The following table collects calculated distance to the site's neighbours and change in volume per atom for 12 antimony-doped crystals. We obtain them with PET-OMAD-S in UPET 0.3.1.

```
crystal      crystal structure                                                               defect  mean distance to neighbours (Å)  change in volume (%)
HfCdAu2Sn2                 R3m                                           Sb-doped, cell of 24 atoms                           3.0953                 0.619
TaWSi3Ge                  Amm2                                           Sb-doped, cell of 36 atoms                           2.7609                 1.774
Si5Sn3                      P1                                           Sb-doped, cell of 32 atoms                           2.7492                 2.154
CdTe               zinc blende                                           Sb-doped, cell of 32 atoms                           2.7257                -0.104
NiPt4Mo2Si5                 Pm                                           Sb-doped, cell of 24 atoms                           2.6874                 2.369
Si2GeSn                   P3m1                                           Sb-doped, cell of 32 atoms                           2.6569                 0.253
SiSn               zinc blende                                           Sb-doped, cell of 32 atoms                           2.6284                 0.264
Si5Ge3                    Pmm2  Sb-doped, +1.5% biaxial strain in the (001) plane, cell of 32 atoms                           2.5819                 0.999
Si6SnC                     R3m                                           Sb-doped, cell of 32 atoms                           2.4542                 0.074
Ta3CN2                   P-6m2                                           Sb-doped, cell of 24 atoms                           2.3792                 2.272
CdF2                  fluorite                                           Sb-doped, cell of 24 atoms                           2.3012                 2.154
SnSiO4                    Cmmm                                           Sb-doped, cell of 24 atoms                           2.0224                 0.280
```

The change in volume per atom does not follow the distance to the site's neighbours in any clear way here. Although the distance to the site's neighbours of Sb-doped NiPt4Mo2Si5 (2.6874 Å) almost equals that of Sb-doped Si2GeSn (2.6569 Å), their changes in volume per atom differ clearly: 2.369 % against 0.253 %.